### Band gap, formation energy and density of crystals that contain hydrogen

The table covers 10 crystals that contain hydrogen. Each row gives band gap, formation energy and density as calculated with r2SCAN+rVV10, using the unnamed code.

```
crystal,band gap (eV),formation energy (eV/atom),density (g/cm³)
SnPbH4 (P4/nmm),0.00,0.4059,6.9
H2SeC6S2I2 (P-1),0.00,0.2182,3.4
Te3H8C16 (P2_12_12_1),2.13,0.1899,2.7
ThFe2H2 (P6/mmm),0.00,-0.0861,9.6
H5SeC9ClO (P-1),1.28,-0.1148,2.1
MgH6C2 (P2_1/c),4.00,-0.1514,1.2
ThCo2H2 (P6/mmm),0.00,-0.1686,10.7
SiH22C16Br6N2F2 (P-1),2.78,-0.3622,2.3
CaH2 (fluorite),0.47,-0.6622,1.8
SnHCl2 (P2_1/c),3.67,-0.6792,3.2
```

As a rule, though not a strict one, a crystal with a larger band gap has a lower density. SnHCl2 and CaH2 go against this: SnHCl2 has the larger band gap (3.67 eV against 0.47 eV), yet its density is higher, 3.2 g/cm³ against 1.8 g/cm³.